This table holds the minimum direct gaps for 15 crystals of space group Pm. None of it is measured: the numbers were computed with PBE0@PBE, using GPAW 26.7.0. Keep in mind that the geometries were taken from a PBEsol relaxation done beforehand. The mean atomic mass column is taken from the formula, not from any of the runs.

| crystal | minimum direct gap (eV) | mean atomic mass (u) |
|---|---|---|
| Al3GaO6 | 5.476 | 24.7 |
| Si5SnC6 | 2.620 | 27.6 |
| Al3InN4 | 4.014 | 31.5 |
| Si7Ge | 1.565 | 33.7 |
| HfSi2GeO8 | 4.595 | 36.3 |
| ZrMoO5 | 3.406 | 38.2 |
| Al3InP4 | 3.200 | 40.0 |
| HfSi2N4 | 4.593 | 41.5 |
| Al2GaInS6 | 3.309 | 43.1 |
| Si9Ge7 | 1.764 | 47.6 |
| Sr2TeSeO6 | 4.715 | 47.8 |
| Zn4SeS3 | 3.848 | 54.6 |
| AlGaIn6N8 | 1.681 | 56.1 |
| Al3InAs4 | 2.693 | 61.9 |
| ZrSnPb2O6 | 4.511 | 72.0 |

No crystal in the table has a minimum direct gap above that of Al3GaO6 (5.476 eV) or below that of Si7Ge (1.565 eV). We see no clear connection between the mean atomic mass and the minimum direct gap in these crystals. For Al3InN4 4.014 eV, Al3InP4 3.200 eV, Al3InAs4 2.693 eV, where one element steps down its group, the minimum direct gap drops steadily from one member to the next.